For 12 crystals that contain titanium I computed volume per atom, maximum zone-centre phonon frequency without LO shift and density at the CHGNet 0.3.0 level in the chgnet package. The table gives the values. I did not calculate the mean atomic mass. It is taken from the formula of each crystal.

```
crystal             volume per atom (Å³)  mean atomic mass (u)  max. phonon at Γ, no LO shift (cm⁻¹)  density (g/cm³)
TiRh (CsCl type)                    15.0                  75.4                                115.63              8.3
TiTaN2 (P4/mmm)                     10.2                  64.2                                317.76             10.4
TiRu2PbO6 (R3)                      12.1                  55.3                                482.08              7.6
HfTiO4 (P-4m2)                      10.8                  48.4                                635.34              7.4
TiWO5 (Pmn2_1)                      13.5                  44.5                                878.98              5.5
HfTi2MoO8 (Cmmm)                    11.6                  41.5                                702.39              6.0
HfTiV2O8 (C222)                     12.3                  38.0                                734.39              5.2
Ti3WO8 (C2/m)                       11.1                  38.0                                627.31              5.7
Ca2TiGeO6 (P4/mmm)                  11.3                  29.7                                784.08              4.3
SrTiAl2O6 (P4/mmm)                  10.1                  28.5                                906.70              4.7
TiVO4 (R-3m)                         9.3                  27.1                                584.73              4.8
TiO2 (P6_222)                       20.2                  26.6                                907.95              2.2
```

Of all the crystals, TiTaN2 has the highest density, at 10.4 g/cm³, and TiO2 has the lowest, at 2.2 g/cm³. Sorting by density shows a tendency: the crystals with a higher density mostly have a higher mean atomic mass. TiVO4 and Ca2TiGeO6 are an exception. TiVO4 has the higher density (4.8 g/cm³ against 4.3 g/cm³). Yet its mean atomic mass is lower, at 27.1 u against 29.7 u. Ca2TiGeO6 has the heavier atoms but is less dense than TiVO4. The reason is the volume: each atom of Ca2TiGeO6 takes up 11.3 Å³, against 9.3 Å³ in TiVO4, and density is mean atomic mass divided by volume per atom.